### Calculated electron affinity, ionisation energy and band gap for films with (11-20) faces

Below are the electron affinity, ionisation energy and band gap of 9 films with (11-20) faces. The calculations used r2SCAN as implemented in GPAW. Structure relaxation was done separately, with PBE, before these runs.

```
crystal           crystal structure             film  electron affinity (eV)  ionisation energy (eV)  band gap (eV)
SiGe(11-20)                wurtzite  7.9 Å, H-capped                     3.0                     5.0          1.972
Li4CdP2(11-20)                 R-3m            8.7 Å                     3.1                     4.4          1.258
ZnBeTeS(11-20)                  R3m            7.8 Å                     3.2                     5.6          2.358
SiGe3(11-20)                   P3m1  8.0 Å, H-capped                     3.2                     4.9          1.653
LiBC(11-20)                P6_3/mmc            6.9 Å                     3.3                     4.6          1.310
CaAl2Si2(11-20)               P-3m1            8.3 Å                     3.5                     4.1          0.615
AlP(11-20)                 wurtzite            3.9 Å                     3.7                     6.2          2.561
LiGaAsI(11-20)                  R3m           12.4 Å                     3.9                     5.2          1.371
GaIn2As2P(11-20)               P3m1            6.3 Å                     4.5                     5.3          0.817
```

- Of all entries, AlP(11-20) has the highest ionisation energy (6.2 eV) and CaAl2Si2(11-20) the lowest ionisation energy (4.1 eV).
- Compared pair by pair, the crystal whose ionisation energy is higher usually has the larger band gap too.
- GaIn2As2P(11-20) and SiGe3(11-20) run counter to this tendency. The ionisation energy of GaIn2As2P(11-20) (5.3 eV) exceeds that of SiGe3(11-20) (4.9 eV), whereas the band gap of GaIn2As2P(11-20) (0.817 eV) is smaller than that of SiGe3(11-20) (1.653 eV).
- For the 3 entries that contain silicon, the mean ionisation energy comes to 4.7 eV. The other entries average 5.2 eV.